Using SIESTA 5.4.2 with PBE, I obtained density, volume per atom and band gap for 19 crystals of space group R-3m that contain oxygen. These are listed in the table. I derived the mean atomic mass from each formula. It is not a calculated result. As is usual for PBE, the calculated band gaps are expected to be smaller than measured ones. The densities here are likely slightly too low, since PBE usually gives volumes slightly larger than measured.

\begin{tabular}{lrrrr}
\hline
crystal & density (g/cm³) & volume per atom (Å³) & mean atomic mass (u) & band gap (eV) \\
\hline
Ca3P2O8 & 3.366 & 11.8 & 23.9 & 5.41 \\
SrCaO2 & 4.199 & 15.8 & 39.9 & 3.37 \\
Y4Ti3SnO14 & 5.158 & 12.3 & 38.3 & 3.02 \\
InCuO2 & 6.043 & 14.5 & 52.6 & 0.16 \\
Zr2CO & 6.815 & 12.8 & 52.6 & 0.00 \\
Mg3Cd2O5 & 5.561 & 11.3 & 37.8 & 1.62 \\
RhAgO2 & 7.614 & 13.2 & 60.7 & 0.37 \\
SrZn3O4 & 6.216 & 11.6 & 43.5 & 1.48 \\
LaOF & 5.947 & 16.2 & 58.0 & 4.33 \\
SrCa3O4 & 3.773 & 15.0 & 34.0 & 3.44 \\
AlAgO2 & 6.013 & 11.5 & 41.7 & 1.37 \\
In2CO & 7.516 & 14.2 & 64.4 & 0.00 \\
Ba3Ta2O8 & 6.380 & 18.1 & 69.4 & 4.42 \\
ZrNbO4 & 6.302 & 10.9 & 41.4 & 0.00 \\
CuAuO2 & 8.245 & 14.7 & 73.1 & 0.00 \\
LiTiO2 & 3.890 & 9.3 & 21.7 & 0.00 \\
V2CO & 5.761 & 9.4 & 32.5 & 0.00 \\
Li3Ni3CuO8 & 4.641 & 9.3 & 25.9 & 0.00 \\
Ca2MgP2O8 & 3.315 & 11.3 & 22.6 & 4.69 \\
\hline
\end{tabular}

Crystals with a larger volume per atom mostly have a higher mean atomic mass as well. An exception is SrCa3O4: its volume per atom (15.0 Å³) is larger than that of SrZn3O4 (11.6 Å³), yet its mean atomic mass (34.0 u) is lower than that of SrZn3O4 (43.5 u). I record a further deviation for Ca3P2O8 relative to ZrNbO4: the volume per atom of Ca3P2O8 (11.8 Å³) is larger than that of ZrNbO4 (10.9 Å³), whereas the mean atomic mass of Ca3P2O8 (23.9 u) is lower than that of ZrNbO4 (41.4 u).